### Shear modulus, minimum optical phonon frequency and Debye temperature of crystals that contain niobium

We calculated the shear modulus, minimum optical phonon frequency and Debye temperature of 8 crystals that contain niobium. The method was CHGNet 0.3.0. The calculations ran in the chgnet package.

| crystal | structure | shear modulus (GPa) | min. optical phonon at Γ (cm⁻¹) | elastic Debye temperature (K) |
|---|---|---|---|---|
| NbW2O8 | Cmmm | 97.6 | -281 | 531 |
| HfTi2NbO8 | Cmmm | 64.8 | 55 | 489 |
| HfTi2NbO8 | C2/m | 62.7 | -30 | 481 |
| Ti2NbVO8 | C2/m | 61.8 | -104 | 552 |
| NbN | WC type | 59.9 | 433 | 415 |
| ZrTi2NbO8 | C2/m | 58.7 | -84 | 514 |
| Hf2TiNbO8 | P-42m | 49.2 | 70 | 378 |
| Hf2TiNbO8 | Cm | 27.4 | 19 | 295 |

No crystal in the table has a minimum optical phonon frequency above that of NbN, which is 433 cm⁻¹. No crystal has one below that of NbW2O8, which is -281 cm⁻¹. As a rule, a higher Debye temperature goes with a lower minimum optical phonon frequency in this table. The tendency does not hold for NbN and Hf2TiNbO8 (Cm). The Debye temperature of NbN is 415 K, that of Hf2TiNbO8 (Cm) is 295 K. The minimum optical phonon frequency of NbN is 433 cm⁻¹, that of Hf2TiNbO8 (Cm) is 19 cm⁻¹, so it is higher for NbN.

Check the phonon table for negative frequencies. Each one stands for an imaginary frequency. Their presence means that this form of the structure is not stable.